We run UPET with PET-OMat-S on 15 crystals that contain silver and report their calculated elastic constant C13 and minimum optical phonon frequency in the table.

```
crystal              C13 (GPa)  min. optical phonon at Γ (cm⁻¹)
NiAg (I4_1/amd)            115                           128.06
Co2NiAg (I4/mmm)           127                           126.21
TbCoAgB2 (I-4m2)           104                           110.21
Al4Ni2AgIr (P4/mmm)        142                            78.10
Cu7Ag2Pd3 (P-4m2)          118                            67.79
InCuAg2 (I4/mmm)            74                            67.41
Hf2AgSb3 (P-4m2)            61                            53.86
CuAgSn2 (P-6m2)             42                            49.41
VAgTe2 (R-3m)               52                            48.92
Mg2In3Ag3 (P-6m2)           46                            48.33
AgAuSn2 (P-6m2)             46                            35.97
SrAg4SbP (R3m)              31                            26.17
GaCu3Ag3Sb (R3m)            58                            21.37
CeCo3Ag2 (P6/mmm)           54                           -49.27
LiAgSi2B2 (P-3m1)           16                           -66.87
```

Where the elastic constant C13 is higher, the minimum optical phonon frequency is usually higher too. GaCu3Ag3Sb and CuAgSn2 run against this tendency: GaCu3Ag3Sb has the higher elastic constant C13 of the two (58 GPa against 42 GPa), yet its minimum optical phonon frequency, 21.37 cm⁻¹, is lower than that of CuAgSn2, 49.41 cm⁻¹. Al4Ni2AgIr and NiAg likewise break the pattern. Al4Ni2AgIr shows the higher elastic constant C13, 142 GPa compared with 115 GPa, but its minimum optical phonon frequency is lower, at 78.10 cm⁻¹ compared with 128.06 cm⁻¹ for NiAg. The 3 crystals that contain nickel have a mean minimum optical phonon frequency of 110.79 cm⁻¹, the others one of 34.44 cm⁻¹. The minimum optical phonon frequency reaches its maximum for NiAg (128.06 cm⁻¹) and its minimum for LiAgSi2B2 (-66.87 cm⁻¹). Negative numbers in the phonon table mark imaginary frequencies. Where one appears, the structure is not stable in the form given.